Electron affinity, minimum direct gap and ionisation energy of films with (11-20) faces that contain carbon from calculation

Using GPAW, we computed the electron affinity, minimum direct gap and ionisation energy of 11 films with (11-20) faces that contain carbon at the HSE06@PBE level. The results are listed in the table. All calculations were performed on structures that had previously been relaxed with PBE.

| crystal | crystal structure | film | electron affinity (eV) | minimum direct gap (eV) | ionisation energy (eV) |
|---|---|---|---|---|---|
| SiSnC2(11-20) | R3m | 6.7 Å | 4.3 | 1.21 | 5.4 |
| Al2TeC(11-20) | R3m | 11.0 Å | 3.7 | 1.35 | 5.1 |
| SrHfCO(11-20) | R3m | 6.9 Å | 1.8 | 1.55 | 3.3 |
| ZrSiC2(11-20) | R3m | 9.9 Å | 2.5 | 1.63 | 4.0 |
| HfSiC2(11-20) | R3m | 6.6 Å | 2.6 | 1.65 | 4.2 |
| Li3LaSeC(11-20) | P3m1 | 6.1 Å | 1.9 | 1.69 | 3.5 |
| Al2CS(11-20) | R3m | 10.4 Å | 3.5 | 1.82 | 5.3 |
| K2PdC2(11-20) | P-3m1 | 10.4 Å | 1.4 | 2.14 | 3.5 |
| Cs2PdC2(11-20) | P-3m1 | 11.5 Å | 1.1 | 2.44 | 3.1 |
| CaBe2CS(11-20) | P3m1 | 6.9 Å | 1.3 | 2.72 | 4.0 |
| BaMgC2O6(11-20) | R-3m | 10.2 Å | 2.0 | 5.84 | 7.9 |

Of all entries, the minimum direct gap is largest for BaMgC2O6(11-20), at 5.84 eV, and smallest for SiSnC2(11-20), at 1.21 eV. For the majority of entries, a crystal whose electron affinity is larger than that of another has a smaller minimum direct gap.

For Al2CS(11-20) and SrHfCO(11-20) the trend is reversed: Al2CS(11-20) has the larger electron affinity of the two (3.5 eV against 1.8 eV), while its minimum direct gap is larger (1.82 eV against 1.55 eV). BaMgC2O6(11-20) and K2PdC2(11-20) provide another counterexample, since BaMgC2O6(11-20) combines the larger electron affinity of the two (2.0 eV vs. 1.4 eV) with a minimum direct gap that is larger than that of K2PdC2(11-20) (5.84 eV vs. 2.14 eV).